This table holds 12 point defects in crystals that contain nitrogen. Each row gives the distance to the site's neighbours, density of states near the Fermi level and change in volume per atom, calculated with PBE in VASP 6.6.1.

```
crystal   crystal structure                                          defect  mean distance to neighbours (Å)  DOS within 0.4 eV of the Fermi level (states/eV per atom)  change in volume (%)
Ti2NCl                P-6m2                       O-doped, cell of 36 atoms                           2.2090                                                       0.59                   0.0
Zr6CN3                   R3                       O-doped, cell of 30 atoms                           2.3269                                                       0.52                   0.0
ZrHf2N2                R-3m                                        14.3% Ti                           2.2502                                                       0.44                  -1.0
ZrHfTiN3               I4mm                                         6.67% O                           2.3352                                                       0.38                   0.2
HfTi2CN2               P3m1  25% Nb, +1% biaxial strain in the (0001) plane                           2.2254                                                       0.35                   1.1
Hf2TiN3                P2/m                       C-doped, cell of 24 atoms                           2.1669                                                       0.34                   0.7
Ti2CN                P4/mmm                       V-doped, cell of 32 atoms                           2.1282                                                       0.33                  -0.7
HfN               rock salt                                         12.5% W                           2.2837                                                       0.31                  -1.6
Zr2CN                  R-3m                                           25% B                           2.3498                                                       0.26                   1.4
Al3PN2                 P3m1                                        8.33% Cd                           2.1866                                                       0.14                   0.8
GaInAsN                 R3m                      Cd-doped, cell of 28 atoms                           2.3783                                                       0.13                  -0.1
TaNb3N4               P-6m2                       V-doped, cell of 32 atoms                           2.1928                                                       0.12                  -1.2
```

Compare the change in volume per atom with the density of states near the Fermi level. No clear trend links them in this set.